The following table gives calculated values for the work function, density of states near the Fermi level and mean nearest-neighbour distance of 13 films with (110) faces. The calculations were carried out in VASP 6.6.1 with PBE.

```
crystal         crystal structure                     film  work function (eV)  DOS within 0.2 eV of the Fermi level (states/eV per atom)  mean nearest-neighbour distance (Å)
CuAu(110)                  P4/mmm                    8.1 Å               4.910                                                       0.32                                 2.71
AlGa2Co3(110)                   –  12 Å, Al at the surface               4.864                                                       0.60                                 2.45
Al2NiCu(110)               P4/mmm                    6.2 Å               4.630                                                       0.42                                 2.50
Cu2Rh3Re5(110)                  –  10 Å, Cu at the surface               4.605                                                       1.16                                 2.60
Mo(110)                       bcc                   17.9 Å               4.548                                                       0.78                                 2.70
Al2CoNi(110)                 Pmm2                    8.7 Å               4.540                                                       0.87                                 2.42
Al2Pt(110)           antifluorite                   16.8 Å               4.508                                                       0.46                                 2.55
YZn2Cu3(110)                    –   7 Å, Zn at the surface               4.129                                                       0.62                                 2.71
LiAg2(110)                      –   7 Å, Ag at the surface               4.035                                                       0.33                                 2.64
NaTl3Cd2(110)                   –   8 Å, Cd at the surface               3.762                                                       0.65                                 3.29
NaTl(110)                       –   8 Å, Na at the surface               3.128                                                       0.67                                 3.28
Li3Y2Ag5(110)                   –   11 Å, Y at the surface               2.975                                                       0.69                                 2.75
ZrN(110)                rock salt                   13.0 Å               2.921                                                       0.45                                 2.23
```

The density of states near the Fermi level ranges from 0.32 states/eV per atom for CuAu(110) to 1.16 states/eV per atom for Cu2Rh3Re5(110). In this table, density of states near the Fermi level and mean nearest-neighbour distance show no clear relation to each other.